# Crystals that contain palladium and their calculated formation energy and mean nearest-neighbour distance

For 8 crystals that contain palladium, the table gives the formation energy and mean nearest-neighbour distance. These are calculated values, obtained with PBEsol in GPAW 26.7.0. Note the difference in origin: the mean atomic mass follows from the formula, while the other values were calculated.

| crystal | structure | formation energy (eV/atom) | mean atomic mass (u) | mean nearest-neighbour distance (Å) |
|---|---|---|---|---|
| CuPd3 | Cu3Au type | −0.06 | 95.7 | 2.698 |
| PdPtAs4 | P-1 | −0.30 | 100.2 | 2.425 |
| CuPd5As2P2 | Fmm2 | −0.19 | 80.7 | 2.374 |
| Au3Pd2 | C2/m | −0.07 | 160.8 | 2.799 |
| LiMgPdSn | P-42m | −0.56 | 64.1 | 2.769 |
| PdPtAs4 | C2 | −0.30 | 100.2 | 2.424 |
| MnCoPd | I4mm | 0.10 | 73.4 | 2.457 |
| NaGa8Pd | C2/m | −0.16 | 68.7 | 2.603 |

In this table, the mean nearest-neighbour distance and the formation energy show no clear relation to each other.